### Table of formation energies for crystals with the spinel structure

The table lists the formation energies of 9 crystals with the spinel structure, calculated with PBEsol in VASP. Mean atomic masses are given for reference and were obtained from the formulae, not from the calculations.

| crystal | formation energy (eV/atom) | mean atomic mass (u) |
|---|---|---|
| Ti2FeO4 | -2.44 | 30.80 |
| LiCu2F4 | -1.72 | 30.00 |
| CaCo2O4 | -1.65 | 31.71 |
| LiAg2F4 | -1.49 | 42.67 |
| Hf2SiN4 | -1.42 | 63.01 |
| Sc2ZnSe4 | -1.40 | 67.31 |
| LiAu2F4 | -1.04 | 68.12 |
| CdRh2O4 | -0.91 | 54.60 |
| Co2NiTe4 | -0.26 | 98.14 |

A higher formation energy mostly goes with a higher mean atomic mass. An exception is seen for CdRh2O4 and Sc2ZnSe4: CdRh2O4 has the higher formation energy of the two (-0.91 eV/atom against -1.40 eV/atom), yet its mean atomic mass is lower (54.60 u against 67.31 u). The highest formation energy in the table is found for Co2NiTe4 (-0.26 eV/atom), the lowest for Ti2FeO4 (-2.44 eV/atom).